# Distance to the site's neighbours and change in volume per atom for a set of point defects in crystals that contain indium

The table below lists the distance to the site's neighbours and change in volume per atom of 20 point defects in crystals that contain indium, all calculated with r2SCAN in VASP 6.6.1.

| crystal | crystal structure | defect | mean distance to neighbours (Å) | change in volume (%) |
|---|---|---|---|---|
| InN | zinc blende | Si-doped, cell of 32 atoms | 1.80 | -2.901 |
| AlGa3In4N8 | P3m1 | Sn-doped, cell of 48 atoms | 2.07 | 0.300 |
| InAlN2 | R3m | O-doped, cell of 28 atoms | 2.09 | 0.350 |
| GaIn2N3 | P3m1 | Sn-doped, cell of 24 atoms | 2.09 | 0.643 |
| Al2InN3 | P3m1 | 6.25% Pb | 2.20 | 2.760 |
| Sc3AlIn2N6 | Cm | 8.33% O | 2.32 | -0.030 |
| YSc2InN4 | P2/m | 25% O | 2.36 | -0.655 |
| Ga4In2SbAs5 | P3m1 | 20% Si | 2.44 | -1.317 |
| Y6ScInN8 | P2/m | 6.25% C | 2.47 | 0.774 |
| Ga5InSb4As2 | P3m1 | S-doped, cell of 36 atoms | 2.58 | 0.298 |
| SrIn2As2 | P6_3/mmc | Si-doped, cell of 30 atoms | 2.62 | -0.158 |
| GaIn2As3 | I-4m2 | 10% Cd | 2.62 | -0.198 |
| AlInAsP | Pmn2_1 | 25% Sn | 2.64 | 1.251 |
| Ga2In2AsP3 | R3m | Se-doped, cell of 32 atoms | 2.65 | 1.962 |
| Al2In4Sb5P | P3m1 | Se-doped, cell of 36 atoms | 2.72 | -0.414 |
| Al2In3Sb3As2 | R3m | 11.1% Sn | 2.74 | -0.411 |
| Ga2InSb2As | I-4m2 | Cd-doped, cell of 30 atoms | 2.75 | -0.379 |
| AlGaIn4Sb6 | Pm | Cd-doped, cell of 24 atoms | 2.79 | -0.428 |
| InAu2Bi | P-6m2 | Cd-doped, cell of 32 atoms | 2.92 | -0.280 |
| InTlTe2 | I4/mcm | 25% Pb | 3.01 | 0.789 |

Comparing the distance to the site's neighbours with the change in volume per atom row by row, no consistent pattern shows up. The 8 crystals that contain nitrogen have a mean distance to the site's neighbours of 2.17 Å, against 2.71 Å for the rest.